Using SIESTA with PBE, we calculated the band gaps of 9 crystals of space group I4mm that contain oxygen, and the results are collected in the table. All crystal structures had been relaxed with PBEsol before these calculations. Mean atomic mass is not a calculated result but follows from the chemical formula.

| crystal | band gap (eV) | mean atomic mass (u) |
|---|---|---|
| SrCaVO4 | 0.00 | 35 |
| RuWO5 | 0.00 | 52 |
| Sr3HfTiO7 | 1.87 | 50 |
| HfTiPb2O6 | 2.23 | 74 |
| HfNbPb2O6 | 0.00 | 78 |
| Sr3ScNbO7 | 0.44 | 43 |
| SrLaGaO4 | 3.38 | 51 |
| BaSrOsO4 | 0.00 | 68 |
| TiWO5 | 0.65 | 45 |

Here, mean atomic mass and band gap show no consistent connection. RuWO5 and SrLaGaO4 have nearly the same mean atomic mass (52 u and 51 u) but clearly different band gap: 0.00 eV against 3.38 eV. Band gaps calculated with PBE are usually smaller than measured ones.